Here are 11 gallium-doped crystals with their distance to the site's neighbours and change in volume per atom. Every value comes from a PBEsol calculation in GPAW 26.7.0.

```
crystal,crystal structure,defect,mean distance to neighbours (Å),change in volume (%)
Si5C,P-6m2,"Ga-doped, cell of 36 atoms",2.34,0.1
Si2Ge3C,P3m1,"Ga-doped, cell of 24 atoms",2.38,0.2
Si3Sn,R3m,"Ga-doped, cell of 28 atoms",2.40,-1.7
Si3Ge3Sn2,P3m1,"Ga-doped, cell of 32 atoms",2.41,-1.7
SiGe,R3m,"Ga-doped, cell of 30 atoms",2.42,0.5
SiGe3,P3m1,"Ga-doped, cell of 32 atoms",2.43,0.4
Ge,P6_3/mmc,"Ga-doped, cell of 32 atoms",2.43,-0.4
Cu2ZnSnSe4,I-42m,"Ga-doped, cell of 32 atoms",2.45,-1.6
Al8CuPt3,Cmmm,"Ga-doped, cell of 24 atoms",2.56,0.1
Cu2HgSiTe4,I-42m,"Ga-doped, cell of 32 atoms",2.62,0.4
Al12W,Im-3,"Ga-doped, cell of 26 atoms",2.83,0.0
```

Plot distance to the site's neighbours against change in volume per atom for this set and you get a scatter without an obvious trend.